Calculated lattice parameter a and density of crystals of space group P3m1 that contain chlorine

The table lists the lattice parameter a and density of 9 crystals of space group P3m1 that contain chlorine, calculated with rVV10 in the unnamed plane-wave code. Mean atomic masses are given by the formula of each crystal and are not calculated results.

<table>
<tr><th>crystal</th><th>a (Å)</th><th>mean atomic mass (u)</th><th>density (g/cm³)</th></tr>
<tr><td>Mn2PCl</td><td>3.90</td><td>44.1</td><td>3.5</td></tr>
<tr><td>FeNi2Br5Cl</td><td>3.68</td><td>67.6</td><td>4.8</td></tr>
<tr><td>Al2NCl</td><td>3.17</td><td>25.9</td><td>2.3</td></tr>
<tr><td>Cd2FeBr5Cl</td><td>3.92</td><td>79.5</td><td>4.9</td></tr>
<tr><td>Ga2NCl</td><td>3.29</td><td>47.2</td><td>3.9</td></tr>
<tr><td>PbCl2</td><td>4.43</td><td>92.7</td><td>5.0</td></tr>
<tr><td>Mg2FeBr5Cl</td><td>3.80</td><td>59.9</td><td>3.9</td></tr>
<tr><td>In2NCl</td><td>3.63</td><td>69.8</td><td>4.8</td></tr>
<tr><td>FeBrCl</td><td>3.65</td><td>57.1</td><td>4.1</td></tr>
</table>

- With 5.0 g/cm³, PbCl2 has the highest density of all, while the density of Al2NCl, 2.3 g/cm³, is the lowest in the table.
- The mean atomic mass and the density mostly rise together: crystals with a higher mean atomic mass usually show a higher density.
- Mg2FeBr5Cl and FeBrCl go against this tendency: Mg2FeBr5Cl has the higher mean atomic mass of the two (59.9 u against 57.1 u), yet its density, 3.9 g/cm³, is lower than that of FeBrCl, 4.1 g/cm³.
- That Mg2FeBr5Cl is less dense than FeBrCl although its atoms are heavier is explained by the space they occupy. Each atom of Mg2FeBr5Cl takes 25.497 Å³, each atom of FeBrCl only 23.002 Å³.
- For Al2NCl 2.3 g/cm³, Ga2NCl 3.9 g/cm³, In2NCl 4.8 g/cm³, the density increases each time the changing element is replaced by the one below it in the group.